**Distance to the site's neighbours and density of states near the Fermi level for nitrogen-doped crystals**

Included here are 10 nitrogen-doped crystals, each with its distance to the site's neighbours and density of states near the Fermi level. The calculations were carried out in the unnamed plane-wave code at the r2SCAN level.

```
crystal    crystal structure                                                               defect  mean distance to neighbours (Å)  DOS within 0.4 eV of the Fermi level (states/eV per atom)
Ge7Pb                   Pmm2                                            N-doped, cell of 32 atoms                             2.23                                                       0.12
InP                rock salt                                            N-doped, cell of 32 atoms                             2.60                                                       0.39
Si7C                    C2/m                                            N-doped, cell of 32 atoms                             2.14                                                       0.11
Sr2RuO4               I4/mmm                                            N-doped, cell of 35 atoms                             1.80                                                       0.51
Ga13Ge2                 R-3m                                            N-doped, cell of 30 atoms                             1.76                                                       0.34
Nb4PC2S                P-6m2  N-doped, +2.4% biaxial strain in the (0001) plane, cell of 32 atoms                             2.24                                                       0.38
TaMoC2                 P-6m2                                            N-doped, cell of 48 atoms                             2.23                                                       0.46
TaNb2SiC4               P3m1                                            N-doped, cell of 32 atoms                             2.02                                                       0.40
Ni3O8                    R-3                                            N-doped, cell of 33 atoms                             1.36                                                       0.25
MgCu2O3                 Pmmn                                            N-doped, cell of 48 atoms                             1.98                                                       0.32
```

Across these entries, distance to the site's neighbours does not follow density of states near the Fermi level in any obvious way. Across the set, density of states near the Fermi level ranges from 0.11 states/eV per atom for N-doped Si7C to 0.51 states/eV per atom for N-doped Sr2RuO4.